## Calculated minimum direct gaps: crystals that contain gallium

In VASP 6.6.1, we ran r2SCAN calculations on 9 crystals that contain gallium. The table holds the resulting minimum direct gaps. For the structure relaxation, PBEsol was used, which is not the method behind the values shown here. You do not need a calculation for the mean atomic mass: it is determined by the formula alone.

```json
[
  {"crystal": "GaCdSe2Br (P2/m)", "minimum direct gap (eV)": 0.55, "mean atomic mass (u)": 84},
  {"crystal": "Al6GaP7 (R3m)", "minimum direct gap (eV)": 2.63, "mean atomic mass (u)": 32},
  {"crystal": "Al2GaInN4 (Cm)", "minimum direct gap (eV)": 2.19, "mean atomic mass (u)": 37},
  {"crystal": "Al2GaInN4 (I-42m)", "minimum direct gap (eV)": 2.41, "mean atomic mass (u)": 37},
  {"crystal": "AlGaSe3 (Cm)", "minimum direct gap (eV)": 1.33, "mean atomic mass (u)": 67},
  {"crystal": "Ga2In5As6P (R3m)", "minimum direct gap (eV)": 0.21, "mean atomic mass (u)": 85},
  {"crystal": "Ga2In2As3P (Pm)", "minimum direct gap (eV)": 0.58, "mean atomic mass (u)": 78},
  {"crystal": "YAl2GaN4 (P-42m)", "minimum direct gap (eV)": 3.06, "mean atomic mass (u)": 34},
  {"crystal": "ScGaInN3 (Cm)", "minimum direct gap (eV)": 1.81, "mean atomic mass (u)": 45}
]
```

The minimum direct gap ranges from 0.21 eV for Ga2In5As6P to 3.06 eV for YAl2GaN4. As a tendency, a crystal with a higher mean atomic mass has a smaller minimum direct gap.

YAl2GaN4 and Al6GaP7 go against this tendency. The mean atomic mass is 34 u for YAl2GaN4 and 32 u for Al6GaP7, so it is higher for YAl2GaN4, but the minimum direct gap of YAl2GaN4 is larger: 3.06 eV compared with 2.63 eV. Among the crystals in the table, 5 contain aluminium. Their mean minimum direct gap is 2.32 eV, compared with 0.79 eV for all others.

These calculations cannot decide whether each crystal can be made in practice, and a few of them exist only on paper.